# A computational survey of minimum direct gap and ionisation energy in films with (11-20) faces

The table gives the minimum direct gap and ionisation energy of 17 films with (11-20) faces, all of which I computed at the r2SCAN level using GPAW 26.7.0. Before these calculations, I relaxed the crystal structures with a different method, PBE.

| crystal | crystal structure | film | minimum direct gap (eV) | ionisation energy (eV) |
|---|---|---|---|---|
| Li3P(11-20) | P6_3/mmc | 4.2 Å | 1.08 | 3.19 |
| Li4CdP2(11-20) | R-3m | 4.4 Å | 1.60 | 3.92 |
| Ge(11-20) | R-3 | 17.5 Å, H-capped | 0.25 | 4.34 |
| LiBC(11-20) | P6_3/mmc | 8.2 Å | 1.48 | 4.71 |
| GeTe(11-20) | R3m | 4.2 Å | 0.85 | 4.75 |
| InBBiAs(11-20) | R3m | 4.1 Å | 1.24 | 4.93 |
| Pb2SeS(11-20) | R-3m | 8.6 Å | 1.60 | 4.94 |
| In2SbAs(11-20) | P3m1 | 9.1 Å | 1.14 | 5.14 |
| SiGe(11-20) | wurtzite | 5.9 Å, H-capped | 2.83 | 5.27 |
| AlGaAsN(11-20) | P3m1 | 5.4 Å | 1.08 | 5.34 |
| LiCuCl2(11-20) | P3m1 | 7.8 Å | 2.76 | 5.44 |
| GaInAs2(11-20) | P3m1 | 6.3 Å | 1.54 | 5.47 |
| GaIn2As2P(11-20) | P3m1 | 4.2 Å | 2.10 | 5.52 |
| ScH2Cl(11-20) | P6/mmm | 7.1 Å | 1.51 | 5.63 |
| MgCdTe2(11-20) | P3m1 | 7.0 Å | 2.56 | 5.90 |
| AlN(11-20) | wurtzite | 9.4 Å | 3.53 | 6.07 |
| Mg3TeSeS(11-20) | P3m1 | 4.3 Å | 3.64 | 6.42 |

A higher ionisation energy mostly goes along with a larger minimum direct gap in this set. An exception: AlGaAsN(11-20) has a higher ionisation energy than Li4CdP2(11-20) (5.34 eV against 3.92 eV), yet its minimum direct gap of 1.08 eV is smaller than the 1.60 eV of Li4CdP2(11-20). For AlGaAsN(11-20) and LiCuCl2(11-20), the minimum direct gaps (1.08 eV and 2.76 eV) differ clearly, although the ionisation energies (5.34 eV and 5.44 eV) are nearly the same. Mg3TeSeS(11-20) shows the highest ionisation energy in the table, 6.42 eV, while Li3P(11-20) shows the lowest, 3.19 eV.